For 9 crystals that contain lead, the effective electron mass, bulk modulus, density and Young's modulus given here were calculated with PBEsol, using the unnamed plane-wave code.

```
crystal,structure,electron mass (mₑ),bulk modulus (GPa),density (g/cm³),Young's modulus (GPa)
Cs2GePbI6,Fm-3m,0.116,19,4.9,24.16
NaLi3PbO4,P-1,0.361,72,5.2,96.60
Si3Ge2PbN8,Pm,0.425,141,5.5,185.44
CaPbO3,R-3,0.346,113,6.8,121.37
Ba3Zr2PbO9,P-3m1,0.642,149,7.0,212.58
CdPb2SeS2,P-3m1,0.250,65,7.6,65.90
ZrTiPb2O6,P4/mmm,0.267,179,8.2,229.77
Ti2SnPb3O9,Pmm2,0.581,110,8.4,95.56
HfTiPb2N4,Pmc2_1,0.486,82,8.7,92.22
```

- Among these crystals, ZrTiPb2O6 has the highest bulk modulus, at 179 GPa, and Cs2GePbI6 the lowest, at 19 GPa.
- Crystals with a higher Young's modulus mostly also have a higher bulk modulus.
- Not every pair follows the pattern. For NaLi3PbO4 and Ti2SnPb3O9, the Young's moduli are 96.60 GPa and 95.56 GPa, so NaLi3PbO4 has the higher Young's modulus, yet the bulk moduli are 72 GPa and 110 GPa, and the bulk modulus of NaLi3PbO4 is the lower one.
- Among the 5 crystals that contain oxygen, the bulk modulus averages 125 GPa, while the others average 77 GPa.